This entry collects ionisation energy, minimum direct gap and electron affinity of 6 films that contain phosphorus, each obtained with PBEsol+D3(BJ) in PySCF 2.15.1. Before these calculations, all structures had been relaxed with PBEsol.

```
crystal,crystal structure,film,ionisation energy (eV),minimum direct gap (eV),electron affinity (eV)
Al2In3As2P3(11-20),R3m,8.2 Å,5.410,1.52,4.167
AlP(110),zinc blende,9.7 Å,5.928,1.19,5.016
AlGa2P3(100),I-4m2,5.8 Å,5.512,0.59,5.185
Al3In2P5(11-20),R3m,8.0 Å,5.580,1.54,4.293
InP(110),zinc blende,16.6 Å,5.182,0.96,4.218
Al2AsP(11-20),R3m,5.9 Å,5.368,0.21,5.162
```

The minimum direct gap tends to run against the electron affinity: a larger electron affinity usually comes with a smaller minimum direct gap. AlP(110) and InP(110) go against this tendency: AlP(110) has the larger electron affinity (5.016 eV against 4.218 eV), yet its minimum direct gap is larger (1.19 eV against 0.96 eV). Among these crystals, the largest minimum direct gap belongs to Al3In2P5(11-20) and the smallest minimum direct gap to Al2AsP(11-20).